**Calculation of maximum atomic spin moment and maximum gap near the Fermi level for point defects in crystals that contain germanium**

The maximum atomic spin moment and maximum gap near the Fermi level of 6 point defects in crystals that contain germanium were obtained from PBE calculations performed with VASP and are collected in the table. The geometries used were obtained from a preceding relaxation with PBEsol.

| crystal | crystal structure | defect | max. spin moment of an atom (μB) | max. gap near the Fermi level (eV) |
|---|---|---|---|---|
| GeC3O8 | C2 | 12.5% N | 0.57 | 2.9 |
| ScNbGe2O8 | I-4 | Ge vacancy (site 1 of 2), cell of 23 atoms | 0.57 | 2.6 |
| SiGeO4 | P2_1 | N-doped, cell of 24 atoms | 0.56 | 2.4 |
| GeO2 | I4_1/amd | N-doped, cell of 30 atoms | 0.57 | 1.2 |
| Rb2GeS3 | C2/m | 16.7% Br | 0.23 | 1.0 |
| Si3Ge3N8 | Cc | N-on-Si antisite (site 1 of 3), cell of 28 atoms | 0.29 | 1.0 |

A tendency is observed for the maximum atomic spin moment to be larger where the maximum gap near the Fermi level is larger. A departure from this tendency is seen for N-doped SiGeO4 and N-doped GeO2. Although the maximum gap near the Fermi level of N-doped SiGeO4 (2.4 eV) is larger than that of N-doped GeO2 (1.2 eV), its maximum atomic spin moment is smaller, at 0.56 μB against 0.57 μB.